**Table of density of states near the Fermi level, mean nearest-neighbour distance, surface energy and work function for films with (311) faces**

The table lists the density of states near the Fermi level, mean nearest-neighbour distance, surface energy and work function of 10 films with (311) faces. All values were calculated with PBEsol in VASP.

```
crystal     crystal structure    film  DOS within 0.2 eV of the Fermi level (states/eV per atom)  mean nearest-neighbour distance (Å)  surface energy (J/m²)  work function (eV)
Ni(311)                   fcc  11.5 Å                                                        1.7                               2.4013                  2.721               4.814
CoSi2(311)           fluorite   4.8 Å                                                        0.5                               2.2556                  2.270               4.771
Pd(311)                   fcc  10.5 Å                                                        2.1                               2.6809                  1.951               5.040
Al2Pd(311)       antifluorite   8.9 Å                                                        0.5                               2.4944                  1.733               4.388
NiSi2(311)           fluorite   8.1 Å                                                        0.3                               2.2886                  1.560               5.038
Al(311)                   fcc   3.6 Å                                                        0.6                               2.7743                  1.234               4.479
Au(311)                   fcc  11.1 Å                                                        0.3                               2.8084                  1.201               5.164
La(311)                   fcc  10.8 Å                                                        1.7                               3.5055                  0.955               3.002
Mg(311)                   fcc   9.5 Å                                                        0.5                               3.1175                  0.798               3.700
Sr(311)                   bcc   9.4 Å                                                        1.5                               3.9257                  0.457               2.514
```

Crystals with a larger mean nearest-neighbour distance tend to have a lower surface energy. Not every crystal fits. Pd(311) has the larger mean nearest-neighbour distance (2.6809 Å, against 2.2886 Å for NiSi2(311)) but the higher surface energy (1.951 J/m², against 1.560 J/m²). Ni(311) has the highest surface energy in the table, 2.721 J/m². The lowest surface energy belongs to Sr(311), at 0.457 J/m².